# Crystals of space group Cm that contain phosphorus: mean nearest-neighbour distance, Poisson's ratio and shear modulus

This table gives the mean nearest-neighbour distance, Poisson's ratio and shear modulus of 14 crystals of space group Cm that contain phosphorus. The figures were calculated, using MACE-MPA-0 within MACE. The mean atomic mass in the table is not a calculated result. It follows directly from the chemical formula.

| crystal | mean atomic mass (u) | mean nearest-neighbour distance (Å) | Poisson's ratio | shear modulus (GPa) |
|---|---|---|---|---|
| Ta3AsP2 | 113.29 | 2.5246 | 0.246 | 125.9 |
| Zr2Hf4P5C | 88.61 | 2.4832 | 0.247 | 84.0 |
| Al5GaAs5P | 50.85 | 2.4452 | 0.308 | 36.5 |
| Al3AsPN | 33.47 | 2.1162 | 0.330 | 36.3 |
| AlGa3In2AsP5 | 57.97 | 2.4323 | 0.293 | 35.7 |
| Al2Ga4Sb2AsP3 | 62.02 | 2.4463 | 0.283 | 35.4 |
| AlGa7As7P | 66.90 | 2.4575 | 0.293 | 34.4 |
| Al5InAs5P | 54.61 | 2.4642 | 0.315 | 33.2 |
| Al8In2Sb2As3P5 | 53.43 | 2.4416 | 0.310 | 32.3 |
| Al12BiSb4AsP6 | 53.36 | 2.4465 | 0.319 | 28.9 |
| Ga12BiSb4AsP6 | 74.73 | 2.4533 | 0.289 | 27.1 |
| YAl3P3N | 34.60 | 2.1884 | 0.368 | 24.2 |
| Al5SbAs5P | 55.19 | 2.4586 | 0.360 | 21.7 |
| In12BiSb4AsP6 | 97.28 | 2.6464 | 0.339 | 17.5 |

Of the crystals listed, YAl3P3N has the highest Poisson's ratio (0.368) and Ta3AsP2 the lowest (0.246). As a general trend, a crystal with a higher shear modulus tends to have a lower Poisson's ratio. Compare Al3AsPN with Ga12BiSb4AsP6. The shear modulus is 36.3 GPa for Al3AsPN and 27.1 GPa for Ga12BiSb4AsP6, so Al3AsPN has the higher shear modulus, but its Poisson's ratio is higher: 0.330 against 0.289. Down the group the Poisson's ratio does not move monotonically: Al12BiSb4AsP6 0.319, Ga12BiSb4AsP6 0.289, In12BiSb4AsP6 0.339.